Comparison of point defects in crystals that contain aluminium by change in volume per atom and distance to the site's neighbours

The change in volume per atom and distance to the site's neighbours of 14 point defects in crystals that contain aluminium follow, all computed in VASP 6.6.1 with PBE.

```
crystal	crystal structure	defect	change in volume (%)	mean distance to neighbours (Å)
AlAs	wurtzite	Be-doped, cell of 36 atoms	-1.51	2.308
AlGaSbAs	Pmm2	12.5% Fe	-0.86	2.507
Al2Ga4SbAs5	P3m1	Si-doped, cell of 36 atoms	-0.43	2.432
Ta5Al2C3	R-3m	16.7% Ge	-0.32	2.965
AlP	zinc blende	Se-doped, cell of 32 atoms	0.39	2.558
Al2PN	Cm	25% Si, −2.25% biaxial strain in the (10-10) plane	0.47	2.321
AlInP2	P-4m2	6.25% Ge	0.96	2.539
TaNbAl10	P312	2.5% Sn	1.28	2.938
Al3In3Sb4P2	P3m1	Se-doped, cell of 36 atoms	1.54	2.810
ZnAl2	P-3m1	25% Ga, −3% biaxial strain in the (0001) plane	2.00	2.858
Al2NiRu	P4mm	8.33% Sn	2.33	2.796
AlBSb2	P-4m2	25% Zn	5.33	2.586
ZnAl2O4	spinel	Sn-doped, cell of 28 atoms	5.47	2.174
Sc2AlN3	C2/m	25% Sr	22.16	2.592
```

Sorted by change in volume per atom, the crystals show no clear pattern in distance to the site's neighbours. Of all entries, Ta5Al2C3 with 16.7% Ge has the largest distance to the site's neighbours, 2.965 Å, and Sn-doped ZnAl2O4 the smallest, 2.174 Å. Splitting the table gives a mean distance to the site's neighbours of 2.416 Å for the 3 crystals that contain arsenic and 2.649 Å for the rest.